For 13 zirconium-doped crystals that contain aluminium, the distance to the site's neighbours and density of states near the Fermi level below were calculated with PBEsol in VASP 6.6.1.

```
crystal     crystal structure                                                               defect  mean distance to neighbours (Å)  DOS within 0.4 eV of the Fermi level (states/eV per atom)
TiAl6Mo                P4/mmm  Zr-doped, −1.2% biaxial strain in the (001) plane, cell of 32 atoms                             2.80                                                       0.34
Hf3TiAl2C2               P3m1                                           Zr-doped, cell of 32 atoms                             2.26                                                       0.34
LaAl6                  P4/nbm                                           Zr-doped, cell of 28 atoms                             3.14                                                       0.32
NbAlNi2               Heusler                                           Zr-doped, cell of 32 atoms                             2.64                                                       0.70
HfAl3                  I4/mmm                                           Zr-doped, cell of 32 atoms                             2.89                                                       0.27
Ti2AlC               P6_3/mmc                                           Zr-doped, cell of 32 atoms                             2.22                                                       0.40
TiTaAl6                  Cmmm                                           Zr-doped, cell of 32 atoms                             2.86                                                       0.30
TaNbAl6                P4/mmm                                           Zr-doped, cell of 32 atoms                             2.85                                                       0.20
NbAl5                    R-3c                                           Zr-doped, cell of 36 atoms                             2.88                                                       0.39
TiAl                  WC type                                           Zr-doped, cell of 36 atoms                             2.89                                                       1.08
HfAl2                P6_3/mmc                                           Zr-doped, cell of 36 atoms                             3.11                                                       0.36
NbAl3                  I4/mmm                                           Zr-doped, cell of 36 atoms                             2.85                                                       0.19
TiAl6W                   C2/m                                           Zr-doped, cell of 48 atoms                             2.82                                                       0.31
```

The density of states near the Fermi level is highest for Zr-doped TiAl (1.08 states/eV per atom) and lowest for Zr-doped NbAl3 (0.19 states/eV per atom). Knowing the density of states near the Fermi level of a crystal in this table says little about its distance to the site's neighbours.